# Calculated values of band gap, density and lattice parameter a for crystals of space group R3m that contain bismuth

For 7 crystals of space group R3m that contain bismuth I calculated the band gap, density and lattice parameter a with vdW-DF-cx, running the calculations in SIESTA 5.4.2. The results are in the table that follows. The column for mean atomic mass needs no calculation. It follows from the formula of each crystal.

| crystal | band gap (eV) | density (g/cm³) | mean atomic mass (u) | a (Å) |
|---|---|---|---|---|
| SrTiNi2Bi2 | 0.00 | 8.352 | 112 | 4.403 |
| Bi3SbTe6 | 0.24 | 7.325 | 151 | 4.405 |
| BiSbSe3 | 0.00 | 7.066 | 114 | 4.133 |
| SnBiSbTe4 | 0.25 | 6.846 | 137 | 4.405 |
| Ge2BiSbTe5 | 0.24 | 6.504 | 124 | 4.279 |
| BiSbS3 | 0.25 | 5.693 | 85 | 3.990 |
| Ge2BiSbS5 | 0.00 | 5.025 | 71 | 3.878 |

Averaged over the 3 crystals that contain tellurium, the lattice parameter a is 4.363 Å, compared with 4.101 Å for the remaining crystals. Crystals with a higher mean atomic mass mostly have a larger lattice parameter a as well. BiSbSe3 and SrTiNi2Bi2 go against this: with 114 u against 112 u, BiSbSe3 has the higher mean atomic mass, while its lattice parameter a (4.133 Å) is smaller than that of SrTiNi2Bi2 (4.403 Å).